### Crystals that contain oxygen: elastic constant C44, maximum zone-centre phonon frequency without LO shift and elastic constant C33

Calculations with PBEsol in the unnamed plane-wave code gave the elastic constant C44, maximum zone-centre phonon frequency without LO shift and elastic constant C33 listed here for 15 crystals that contain oxygen.

\begin{tabular}{lrrr}
\hline
crystal & C44 (GPa) & max. phonon at Γ, no LO shift (cm⁻¹) & C33 (GPa) \\
\hline
MgO (wurtzite) & 61 & 520.6 & 106.19 \\
CdPbO3 (R-3) & 30 & 525.4 & 139.76 \\
NaMoSO (R3m) & 39 & 510.5 & 164.90 \\
LaLuSc2O6 (R3) & 71 & 655.4 & 182.94 \\
ZnCuO2 (P-4m2) & 48 & 514.4 & 185.83 \\
MgHfO3 (R-3) & 71 & 659.9 & 230.35 \\
Sr3Al2O6 (I4/mmm) & 71 & 719.5 & 236.21 \\
In2CdSiO6 (R-3) & 54 & 712.4 & 248.10 \\
MgCu3O4 (P4/mmm) & 66 & 466.9 & 251.14 \\
LiWO3 (R-3c) & 115 & 833.6 & 259.56 \\
TaWO4 (I-4m2) & 44 & 625.2 & 325.34 \\
Al2O3 (R-3) & 95 & 724.8 & 338.55 \\
KSrTi2O6 (P4/mmm) & 93 & 729.8 & 343.80 \\
Sr2HfTaO6 (P4/mmm) & 59 & 792.7 & 385.12 \\
AlIrO4 (I4\_1md) & 135 & 776.0 & 482.06 \\
\hline
\end{tabular}

The highest elastic constant C33 in the table belongs to AlIrO4, at 482.06 GPa, and the lowest to MgO, at 106.19 GPa. A higher maximum zone-centre phonon frequency without LO shift is, as a rule, accompanied by a higher elastic constant C33. Compare LaLuSc2O6 and MgCu3O4: the maximum zone-centre phonon frequency without LO shift is 655.4 cm⁻¹ for LaLuSc2O6 and 466.9 cm⁻¹ for MgCu3O4, while the elastic constant C33 is 182.94 GPa and 251.14 GPa. So the crystal with the higher maximum zone-centre phonon frequency without LO shift here has the lower elastic constant C33. Sr3Al2O6 compared with TaWO4 gives a second exception. Its maximum zone-centre phonon frequency without LO shift is higher (719.5 cm⁻¹ against 625.2 cm⁻¹), and its elastic constant C33 is nevertheless lower (236.21 GPa against 325.34 GPa). Splitting the table gives a mean elastic constant C33 of 352.27 GPa for the 3 crystals that contain aluminium and 235.25 GPa for all others.